Each row of the table is one of 17 crystals of space group Cm, with its effective electron mass and band gap as obtained from PBE calculations in VASP.

| crystal | electron mass (mₑ) | band gap (eV) |
|---|---|---|
| Sc5GaN6 | 0.534 | 1.019 |
| Ta3NbN4O4 | 1.426 | 2.006 |
| ScAlGaInS6 | 0.846 | 1.259 |
| Mg2ZnCdSe4 | 0.140 | 1.508 |
| MgCd6Te6Se | 0.071 | 0.706 |
| Lu4S5O | 0.468 | 1.843 |
| Al2SiGeO7 | 0.447 | 3.473 |
| Sc3Al3In2N8 | 0.294 | 1.898 |
| MnZnCd2Se4 | 0.052 | 0.336 |
| MgZn6CdO8 | 0.148 | 0.769 |
| Cd7Te4Se2S | 0.053 | 0.356 |
| Zn4SeS3 | 0.148 | 1.649 |
| Al4As3F3 | 0.196 | 1.895 |
| KScCd2F8 | 0.694 | 3.592 |
| AlInBN3 | 0.273 | 0.841 |
| Cd5HgS6 | 0.091 | 0.738 |
| Zn5Te3Se2 | 0.079 | 0.861 |

- At 1.426 mₑ, the effective electron mass of Ta3NbN4O4 is the largest in this set, while MnZnCd2Se4 has the smallest effective electron mass, 0.052 mₑ.
- Across most of the table, the crystals with a larger band gap are also the ones with a larger effective electron mass.
- This does not hold for Sc3Al3In2N8 and ScAlGaInS6. Although Sc3Al3In2N8 has the larger band gap of the two (1.898 eV against 1.259 eV), its effective electron mass is smaller, at 0.294 mₑ against 0.846 mₑ.